Listed below are 18 crystals that contain carbon. For each, the density, band gap and mean nearest-neighbour distance were calculated with rVV10, using the unnamed code.

```
crystal              density (g/cm³)  band gap (eV)  mean nearest-neighbour distance (Å)
LiAuB2C2 (P-3m1)               6.379          0.000                                 1.90
GeSn5C4 (R3m)                  6.217          0.000                                 2.27
NbV2CN2 (Pm)                   6.122          0.000                                 1.98
Au2C2SN2O (Pm)                 5.662          1.554                                 1.46
Se2C (CdI2 type)               5.350          0.000                                 2.30
NbSiC2 (P6_3mc)                4.758          0.000                                 1.98
CI4 (C2/c)                     4.638          0.712                                 2.21
AlBSeC (P3m1)                  4.184          0.000                                 2.09
Ti2CCl2 (P-3m1)                3.765          0.000                                 2.31
SiC (P3m1)                     2.852          0.000                                 1.80
HSeC2 (C2/c)                   2.820          0.839                                 1.37
PTeH2C8F3 (P-1)                2.598          1.034                                 1.38
H4SeC9N2 (C2/m)                2.148          0.000                                 1.27
CuH12C4N20F2 (P4nc)            2.074          0.935                                 1.22
CO2 (Cmce)                     1.742          6.239                                 1.17
H6C14SN2OF2 (P-1)              1.684          0.249                                 1.25
H17C20N2ClO4 (P1)              1.503          3.140                                 1.17
CaH6C2 (P2_1/c)                1.405          3.123                                 1.25
```

- The largest value of the density is 6.379 g/cm³, for LiAuB2C2. The smallest is 1.405 g/cm³, for CaH6C2.
- Crystals with a higher density mostly have a larger mean nearest-neighbour distance as well. This is a tendency, and exceptions occur.
- Against the trend, the mean nearest-neighbour distance of LiAuB2C2 is smaller than that of Ti2CCl2, at 1.90 Å against 2.31 Å. This holds although the density of LiAuB2C2 is higher, at 6.379 g/cm³ against 3.765 g/cm³.